The table below lists volume per atom and density for 14 crystals of space group Imm2, calculated with RPBE in SIESTA 5.4.2. The mean atomic mass column comes from the formulas, not from the calculations.

```
crystal     volume per atom (Å³)  mean atomic mass (u)  density (g/cm³)
NbWMo2                    16.660                   117             11.7
Ta2AsP                    17.100                   117             11.4
GaIn2Sb2As                33.512                   103              5.1
TaNbP2                    16.226                    84              8.6
TaNbC2                    11.800                    74             10.5
Ga3SbP2                   24.719                    65              4.4
NiPtRuSi6                 15.224                    58              6.3
NiIrRuSi6                 15.010                    58              6.4
HfTi2SnO8                 12.031                    43              6.0
AlGaInN3                  10.814                    42              6.5
YAlGaN3                   11.456                    38              5.5
Si3C                      15.389                    24              2.6
Si2C                      13.378                    23              2.8
SiC                       10.965                    20              3.0
```

Of all entries, GaIn2Sb2As shows the largest volume per atom (33.512 Å³) and AlGaInN3 the smallest (10.814 Å³). In most pairs of crystals, the one with the higher mean atomic mass also has the larger volume per atom. For TaNbC2 and Si3C the order is different: TaNbC2 has the higher mean atomic mass (74 u versus 24 u), while its volume per atom (11.800 Å³) is smaller than that of Si3C (15.389 Å³). Among the 4 crystals that contain gallium, the mean volume per atom is 20.125 Å³, compared with 14.378 Å³ for the remaining ones.